Calculated band gap, ionisation energy and electron affinity of films that contain phosphorus

The table below lists the band gap, ionisation energy and electron affinity of 7 films that contain phosphorus, all calculated with HSE06+D3(BJ) in VASP. It should be borne in mind that the atomic positions and cell shapes come from a prior relaxation with r2SCAN.

<table>
<tr><th>crystal</th><th>crystal structure</th><th>film</th><th>band gap (eV)</th><th>ionisation energy (eV)</th><th>electron affinity (eV)</th></tr>
<tr><td>Al2GaIn2P5(11-20)</td><td>R3m</td><td>4.0 Å</td><td>2.786</td><td>6.2</td><td>3.399</td></tr>
<tr><td>In3P2N(11-20)</td><td>P3m1</td><td>3.9 Å</td><td>2.549</td><td>6.0</td><td>3.465</td></tr>
<tr><td>CuP2(001)</td><td>P2_1/c</td><td>13.7 Å</td><td>0.420</td><td>5.6</td><td>5.196</td></tr>
<tr><td>In3AsPN(010)</td><td>Cm</td><td>8.1 Å</td><td>1.568</td><td>5.6</td><td>4.045</td></tr>
<tr><td>Ga3In2As4P(11-20)</td><td>R3m</td><td>8.2 Å</td><td>1.770</td><td>5.4</td><td>3.644</td></tr>
<tr><td>Cd2PCl(11-20)</td><td>R3m</td><td>10.8 Å</td><td>1.648</td><td>5.3</td><td>3.692</td></tr>
<tr><td>In2SbP(11-20)</td><td>P3m1</td><td>8.9 Å</td><td>1.650</td><td>5.3</td><td>3.652</td></tr>
</table>

At one end of the range of electron affinities stands CuP2(001), with 5.196 eV. At the other end is Al2GaIn2P5(11-20), with 3.399 eV. Sorting the crystals by electron affinity gives exactly the reverse of the order obtained by sorting them by band gap, with no exceptions.